Computed volume per atom, density and elastic constant C12 of selected crystals of space group P4mm

This table contains 13 crystals of space group P4mm together with their volume per atom, density and elastic constant C12, each calculated with PET-OMAD-S as implemented in UPET.

| crystal | volume per atom (Å³) | density (g/cm³) | C12 (GPa) |
|---|---|---|---|
| W3MoSi5Ge3 | 13.92 | 10.0 | 118.7 |
| TiTaV2Ge2 | 14.78 | 8.9 | 202.3 |
| Ti2CuAg | 15.12 | 7.3 | 123.4 |
| Ti2NbAl10W3 | 15.24 | 6.9 | 157.6 |
| HfTaV2Ge2 | 15.46 | 10.9 | 201.4 |
| ZrTaV2Ge2 | 15.62 | 9.2 | 196.4 |
| Ti2CdN2 | 15.77 | 5.0 | 189.1 |
| Sr2H2BrCl | 19.88 | 4.1 | 22.8 |
| SrZn2AsP | 23.40 | 4.6 | 13.3 |
| Zn2PbSbP | 24.57 | 6.6 | 28.6 |
| BaScAg2Sb4 | 25.44 | 7.2 | 50.6 |
| SrHg2AsP | 27.35 | 7.2 | 20.6 |
| CsSc2AsC | 28.40 | 3.6 | 39.8 |

TiTaV2Ge2 has the highest elastic constant C12 of all entries, 202.3 GPa, while SrZn2AsP has the lowest elastic constant C12, 13.3 GPa. The elastic constant C12 tends to decrease as the volume per atom increases: crystals whose volume per atom is larger mostly have a lower elastic constant C12. HfTaV2Ge2 and W3MoSi5Ge3 do not follow this trend. HfTaV2Ge2 has the larger volume per atom (15.46 Å³ against 13.92 Å³), but its elastic constant C12 is higher (201.4 GPa against 118.7 GPa). CsSc2AsC and SrZn2AsP also depart from the trend. CsSc2AsC has the larger volume per atom (28.40 Å³ against 23.40 Å³) but the higher elastic constant C12 (39.8 GPa against 13.3 GPa). The 3 crystals that contain vanadium have a mean elastic constant C12 of 200.0 GPa, compared with 76.5 GPa for the others. Descending the group in the series TiTaV2Ge2 202.3 GPa, ZrTaV2Ge2 196.4 GPa, HfTaV2Ge2 201.4 GPa does not change the elastic constant C12 in a consistent direction.